# Calculated formation energy and volume per atom of crystals of space group P6_3/mmc that contain cadmium

Below are calculated formation energy and volume per atom for 10 crystals of space group P6_3/mmc that contain cadmium. The values come from PET-OMat-S calculations run in UPET 0.3.1. The mean atomic mass is not a result of the calculations. It follows from the formula.

```
crystal,formation energy (eV/atom),mean atomic mass (u),volume per atom (Å³)
CdAg2,0.0365,109.4,20.169
CdCuP,0.0349,69.0,17.351
CdCu2,0.0104,79.8,14.787
MgCd3,-0.0700,90.4,22.025
Mg3Cd,-0.0761,46.3,21.860
LiCd3,-0.1932,86.0,20.432
ScCd3,-0.2344,95.5,21.731
CdTe,-0.3284,120.0,34.674
YCdGe,-0.4644,91.3,22.485
PrCdAu,-0.6019,150.1,24.607
```

Of all entries, the volume per atom is largest for CdTe, at 34.674 Å³, and smallest for CdCu2, at 14.787 Å³. Formation energy and volume per atom mostly move in opposite directions in this set. CdAg2 has a higher formation energy than CdCu2, 0.0365 eV/atom against 0.0104 eV/atom, but a larger volume per atom, 20.169 Å³ against 14.787 Å³. This runs against the trend. MgCd3 versus LiCd3 is a further counterexample: the formation energy is higher for MgCd3 (-0.0700 eV/atom against -0.1932 eV/atom), whereas the volume per atom is larger for MgCd3 (22.025 Å³ against 20.432 Å³).